**The volume per atom, formation energy and maximum atomic spin moment of crystals of space group Pmm2**

For 8 crystals of space group Pmm2, the volume per atom, formation energy and maximum atomic spin moment were calculated with PBEsol, using VASP. The results are collected in the table that follows. The mean atomic mass in the table is not a result of the calculations. It follows directly from the chemical formula.

| crystal | volume per atom (Å³) | formation energy (eV/atom) | max. spin moment of an atom (μB) | mean atomic mass (u) |
|---|---|---|---|---|
| ZrTi2NbO8 | 10.21 | −3.015 | 0.3 | 34.0 |
| LaCeAu2Bi2Sb2 | 25.39 | −0.688 | 0.4 | 166.8 |
| Co7Ni | 10.32 | −0.008 | 1.6 | 58.9 |
| Co3Ir | 11.40 | 0.020 | 1.7 | 92.3 |
| FeCo2Ni4Ag | 11.25 | 0.119 | 2.6 | 64.5 |
| MnFeCoPt | 11.98 | −0.103 | 2.7 | 91.2 |
| FeCoPt2 | 13.16 | −0.144 | 3.0 | 126.2 |
| Mn2Co2Ni3Pd | 11.25 | −0.008 | 3.2 | 63.8 |

Of all the entries, LaCeAu2Bi2Sb2 shows the largest volume per atom and ZrTi2NbO8 the smallest: 25.39 Å³ against 10.21 Å³. A larger volume per atom usually goes along with a higher mean atomic mass, although the pattern is not strict. The tendency does not hold everywhere. For MnFeCoPt, the volume per atom is 11.98 Å³, above the 11.40 Å³ of Co3Ir, but the mean atomic mass of MnFeCoPt, 91.2 u, is lower than that of Co3Ir, 92.3 u.